# The volume per atom and Fermi velocity of crystals that contain tantalum

The table below lists the volume per atom and Fermi velocity of 10 crystals that contain tantalum, calculated with PBEsol in VASP.

| crystal | structure | volume per atom (Å³) | mean Fermi velocity (×10⁵ m/s) |
|---|---|---|---|
| TiTaRe2 | Pmmm | 15.313 | 6.1 |
| TaVSi2 | P-6m2 | 19.240 | 2.8 |
| HfTa | P-3m1 | 19.601 | 3.1 |
| TaMo3 | R-3m | 15.850 | 7.5 |
| TaPd3 | I4/mmm | 14.926 | 5.3 |
| TiTaN2 | P3m1 | 12.332 | 2.8 |
| Ta3Ag | P2/m | 17.397 | 3.7 |
| BaTaSe2 | P-6m2 | 26.125 | 4.8 |
| TaHg3 | Cu3Au type | 19.419 | 6.3 |
| TaAlCoRu | Pmmm | 13.645 | 3.2 |

The Fermi velocity does not appear to follow the volume per atom in any consistent way across this set of crystals.